For 10 crystals of three elements, the net spin moments per atom below were calculated with PBEsol in FLEUR. The mean atomic mass is not a calculated result but follows from the formula.

| crystal | structure | mean atomic mass (u) | net moment per atom (μB) |
|---|---|---|---|
| CeCoRu | Imma | 100.0 | 0.215 |
| MnFe2Pt | P-6m2 | 90.4 | 2.154 |
| Nd2MgCu2 | P4/mbm | 88.0 | 1.494 |
| Co3RhRu2 | P3m1 | 80.3 | 0.658 |
| Co2NiSn | Heusler | 73.8 | 0.609 |
| Mn2CdCo | F-43m | 70.3 | 1.809 |
| Mn2Co2N | Cmmm | 48.3 | 1.328 |
| MnZnO2 | P-6m2 | 38.1 | 1.232 |
| Cr2CuO4 | spinel | 33.1 | 0.714 |
| TiCr4C5 | R-3m | 31.6 | 0.418 |

The net spin moment per atom does not follow the mean atomic mass in any clear way here. Averaged over the 4 crystals that contain manganese, the net spin moment per atom is 1.631 μB. The remaining crystals average 0.685 μB.